Crystals of four elements: c-axis phonon-limited resistivity at 300 K, formation energy and mean nearest-neighbour distance

Listed below are 18 crystals of four elements together with their c-axis phonon-limited resistivity at 300 K, formation energy and mean nearest-neighbour distance, as calculated in the unnamed plane-wave code at the r2SCAN level.

| crystal | c-axis phonon-limited resistivity at 300 K (μΩ cm) | formation energy (eV/atom) | mean nearest-neighbour distance (Å) |
|---|---|---|---|
| Ti2Ta2VN5 (P-6m2) | 440 | -1.410 | 2.14 |
| ZrNb2VN4 (P3m1) | 226 | -1.358 | 2.17 |
| TiTaCN (R3m) | 28 | -1.267 | 2.16 |
| TiNbCN (R3m) | 34 | -1.251 | 2.16 |
| Nb4MoC2N3 (P-6m2) | 69 | -0.912 | 2.22 |
| Sc3Al3Ga2Ir (P-62m) | 23 | -0.888 | 2.66 |
| Ti4InGeC2 (P-6m2) | 38 | -0.875 | 2.31 |
| Ti4AlInC2 (P-6m2) | 47 | -0.826 | 2.32 |
| TiNbAlC (P-3m1) | 116 | -0.731 | 2.33 |
| TaWMoP3 (P-6) | 17 | -0.722 | 2.47 |
| TaWMoP3 (R3) | 11 | -0.703 | 2.47 |
| ZrNb3Al2C2 (P3m1) | 85 | -0.661 | 2.37 |
| ZrTa3Al2C2 (P3m1) | 67 | -0.659 | 2.36 |
| Al3NiCuPt (P4mm) | 17 | -0.638 | 2.55 |
| Al3NiCuRu (P3m1) | 17 | -0.553 | 2.51 |
| TiAlWC (P-3m1) | 210 | -0.447 | 2.27 |
| TiAlCuAg (P4mm) | 21 | -0.160 | 2.64 |
| NbAlCuAg (P4mm) | 16 | -0.116 | 2.64 |

For the c-axis phonon-limited resistivity at 300 K, the extremes are Ti2Ta2VN5 (440 μΩ cm) and TaWMoP3 (R3) (11 μΩ cm), the former being the highest and the latter the lowest. As a general trend, a crystal with a higher c-axis phonon-limited resistivity at 300 K tends to have a smaller mean nearest-neighbour distance. Compare TiNbAlC with TiTaCN. The c-axis phonon-limited resistivity at 300 K is 116 μΩ cm for TiNbAlC and 28 μΩ cm for TiTaCN, so TiNbAlC has the higher c-axis phonon-limited resistivity at 300 K, but its mean nearest-neighbour distance is larger: 2.33 Å against 2.16 Å.